The density and volume per atom below are computed values. We got them with MACE-MPA-0 in MACE, for 7 crystals of space group R-3m. The mean atomic mass isn't a calculated result. It follows straight from the formula.

| crystal | mean atomic mass (u) | density (g/cm³) | volume per atom (Å³) |
|---|---|---|---|
| CsLuS2 | 93 | 5.5 | 28.208 |
| La2GaAgAu4 | 155 | 11.2 | 23.037 |
| Al3Ni | 35 | 4.0 | 14.464 |
| RhIr | 148 | 17.2 | 14.236 |
| TaAgN2 | 79 | 9.5 | 13.829 |
| GeC | 42 | 5.5 | 12.860 |
| Al8C3N4 | 21 | 3.0 | 11.363 |

For the density, the two ends are RhIr at 17.2 g/cm³ and Al8C3N4 at 3.0 g/cm³. Put the density next to the mean atomic mass. Mostly, when one goes up, so does the other. The trend isn't perfect. Compare RhIr with La2GaAgAu4. Density: 17.2 g/cm³ and 11.2 g/cm³. Mean atomic mass: 148 u and 155 u. So RhIr has the higher density, but its mean atomic mass is lower. Look at the volume per atom. For La2GaAgAu4 it is 23.037 Å³. For RhIr it is 14.236 Å³. Density is mean atomic mass over volume per atom. So La2GaAgAu4 ends up less dense, even with the heavier atoms.